For 6 crystals that contain oxygen, the maximum zone-centre phonon frequency without LO shift, lattice thermal conductivity at 300 K and effective electron mass were calculated in VASP 6.6.1 at the PBEsol level and are listed in the table.

\begin{tabular}{lrrr}
\hline
crystal & max. phonon at Γ, no LO shift (cm⁻¹) & lattice thermal conductivity at 300 K (W/(m K)) & electron mass (mₑ) \\
\hline
ZrHf3O8 (I-42m) & 707 & 4 & 0.81 \\
Li6PIO5 (F-43m) & 991 & 5 & 0.50 \\
YVO4 (I4\_1/amd) & 899 & 8 & 1.11 \\
HfO2 (I4\_1/amd) & 656 & 16 & 0.58 \\
InGaZnO4 (R3m) & 625 & 21 & 0.19 \\
Mg2SnO4 (spinel) & 699 & 25 & 0.26 \\
\hline
\end{tabular}

Of all entries, Li6PIO5 reaches the highest maximum zone-centre phonon frequency without LO shift with 991 cm⁻¹, while InGaZnO4 stays at 625 cm⁻¹, the lowest value listed. The maximum zone-centre phonon frequency without LO shift mostly runs against the lattice thermal conductivity at 300 K. A crystal whose lattice thermal conductivity at 300 K is higher usually has a lower maximum zone-centre phonon frequency without LO shift. An exception appears with Li6PIO5, whose lattice thermal conductivity at 300 K of 5 W/(m K) exceeds that of ZrHf3O8 (4 W/(m K)). Its maximum zone-centre phonon frequency without LO shift, 991 cm⁻¹, is nevertheless higher than that of ZrHf3O8, 707 cm⁻¹.